Band gaps across crystals of space group I-42m

We calculated the band gaps of 11 crystals of space group I-42m with PBE+D3(BJ), using GPAW 26.7.0, and collect the values below. Before these calculations, all structures were relaxed with a different method, PBEsol. Unlike the other columns, the mean atomic mass comes from the formula and not from the calculations.

```
crystal     band gap (eV)  mean atomic mass (u)
AlGa3P4             1.666                    45
Ga3InP4             1.479                    56
MgZn3O4             1.370                    36
Li2CdSnSe4          1.306                    70
LiGa2CuS4           1.298                    42
Ga4As2PN            0.261                    59
Cu2HgSnSe4          0.000                    95
Ga3SbP4             0.000                    57
CdAg2SnSe4          0.000                    95
CdCu2SnSe4          0.000                    84
Cu2HgSnS4           0.000                    72
```

For Li2CdSnSe4 the band gap is 1.306 eV and the mean atomic mass 70 u. For LiGa2CuS4 the values are 1.298 eV and 42 u, close in the first and clearly different in the second. As the band gap grows, the mean atomic mass tends to fall, though not in every case. AlGa3P4 and MgZn3O4 go against this tendency. AlGa3P4 has the larger band gap (1.666 eV against 1.370 eV), yet its mean atomic mass, 45 u, is higher than that of MgZn3O4, 36 u.

A calculation of this kind does not establish that a crystal can be made. Several of the crystals listed exist only on paper.